Band gap, electronic permittivity and static permittivity for a set of crystals that contain caesium

Using PBEsol as implemented in VASP, the band gap, electronic permittivity and static permittivity of 11 crystals that contain caesium were calculated. The results are shown below.

```
crystal,structure,band gap (eV),electronic relative permittivity,static relative permittivity
CsRbS3,Cmc2_1,1.367,4.095,7.3
Cs3P2Cl9,P-3m1,1.951,4.025,21.2
CsCdP3O6,R3,3.149,3.462,7.8
Cs5RbO6,Imm2,1.717,3.210,7.5
Cs2BrCl,P4/mmm,4.664,3.073,9.0
Cs3NbO8,I-42m,2.880,3.038,9.6
Cs3RbCl4,Im-3m,4.959,2.918,9.2
Cs2PtCl4,P4/mmm,2.067,2.734,5.2
CsCaF3,cubic perovskite,7.055,2.398,9.5
Cs2PdF6,Fm-3m,2.259,2.384,5.5
Cs2SiF6,Fm-3m,7.233,2.058,5.4
```

Among these crystals, Cs2SiF6 has the largest band gap, at 7.233 eV, and CsRbS3 the smallest, at 1.367 eV. Crystals with a larger band gap mostly have a lower electronic permittivity.

Not every pair follows the pattern. For CsCdP3O6 and Cs2PtCl4, the band gaps are 3.149 eV and 2.067 eV, so CsCdP3O6 has the larger band gap, yet the electronic permittivities are 3.462 and 2.734, and the electronic permittivity of CsCdP3O6 is the higher one. The 3 crystals that contain fluorine have a mean band gap of 5.516 eV, and the others one of 2.844 eV.